**Elemental crystals, calculated elastic constant C33 and Young's modulus**

Below are elastic constant C33 and Young's modulus of 6 elemental crystals. All values come from GFN1-xTB calculations in tblite 0.8.0.

| crystal | structure | C33 (GPa) | Young's modulus (GPa) |
|---|---|---|---|
| Ge | P4_32_12 | 78 | 94.5 |
| Pd | hcp | 196 | 40.4 |
| Ti | hcp | 228 | 149.4 |
| Rh | hcp | 239 | 110.0 |
| Ru | hcp | 463 | 355.9 |
| C | I4/mmm | 1239 | 999.0 |

C has the highest Young's modulus in the table, 999.0 GPa. The lowest Young's modulus, 40.4 GPa, belongs to Pd. In most cases, the Young's modulus increases as the elastic constant C33 does. Against this tendency, Pd has a higher elastic constant C33 than Ge (196 GPa against 78 GPa) and still a lower Young's modulus (40.4 GPa against 94.5 GPa).